## Tabulated band gaps of crystals that contain tellurium

The following table contains calculated values of the band gaps for 12 crystals that contain tellurium. The calculations were performed in Quantum ESPRESSO with LDA. The geometries were taken from an earlier relaxation with r2SCAN. The mean atomic mass is not a calculated result. It follows directly from the chemical formula.

```
crystal	structure	mean atomic mass (u)	band gap (eV)
BaTiTe3	P6_3/mmc	113.60	0.000
Zr3Te2Se	Cmcm	101.31	0.000
Cd2TeSe	P4/nmm	107.85	0.000
SrTiTe3	P6_3/mmc	103.66	0.000
TaTeO	Cmmm	108.18	0.000
Ge3Sb2Te3S3	Cm	85.49	0.337
ZnCdTe2	P3m1	108.25	0.458
Cs2K3LiTeO2	P-4m2	61.07	0.510
Zn6Te5S	P31m	88.53	0.877
MgTe2	Pa-3	93.17	1.047
Mg4BeCdTe6	Cm	82.02	1.943
Mg2TeS	I-42d	52.07	2.257
```

The mean atomic mass tends to decrease as the band gap increases. Crystals whose band gap is larger mostly show a lower mean atomic mass. This does not hold for ZnCdTe2 and Zr3Te2Se. The band gap is 0.458 eV for ZnCdTe2 and 0.000 eV for Zr3Te2Se, whereas the mean atomic mass is 108.25 u for ZnCdTe2 and 101.31 u for Zr3Te2Se, so that the mean atomic mass of ZnCdTe2 is higher. For the 3 crystals in the table that contain magnesium, the mean band gap amounts to 1.749 eV. The remaining crystals average 0.242 eV.